# Elemental crystals: Young's modulus, density and elastic constant C11

This table gives the Young's modulus, density and elastic constant C11 of 16 elemental crystals. The figures were calculated, using PW91 within VASP 6.6.1.

| crystal | structure | Young's modulus (GPa) | density (g/cm³) | C11 (GPa) |
|---|---|---|---|---|
| K | bcc | 3 | 0.883 | 4.03 |
| Cs | bcc | 2 | 1.913 | 2.18 |
| Si | I4/mmm | 118 | 2.160 | 139.77 |
| Si | P6_3/mmc | 151 | 2.283 | 182.35 |
| Ba | bcc | 14 | 3.645 | 12.16 |
| Ge | P4_32_12 | 98 | 5.543 | 134.93 |
| Cu | fcc | 131 | 8.783 | 172.80 |
| Ni | fcc | 236 | 8.951 | 271.67 |
| Pd | fcc | 116 | 11.510 | 199.70 |
| Ru | fcc | 464 | 12.085 | 471.85 |
| Rh | fcc | 375 | 12.105 | 406.53 |
| Ta | bcc | 167 | 16.405 | 265.73 |
| Au | fcc | 50 | 18.103 | 153.99 |
| W | bcc | 371 | 18.795 | 505.31 |
| Pt | fcc | 149 | 20.546 | 303.63 |
| Ir | fcc | 535 | 21.776 | 574.81 |

The elastic constant C11 and the density tend to rise together: a higher elastic constant C11 mostly goes with a higher density. One case running against this is Ni, whose elastic constant C11 (271.67 GPa) exceeds that of Au (153.99 GPa) while its density (8.951 g/cm³) is lower than that of Au (18.103 g/cm³). Of the crystals listed, Ir has the highest density (21.776 g/cm³) and K the lowest (0.883 g/cm³).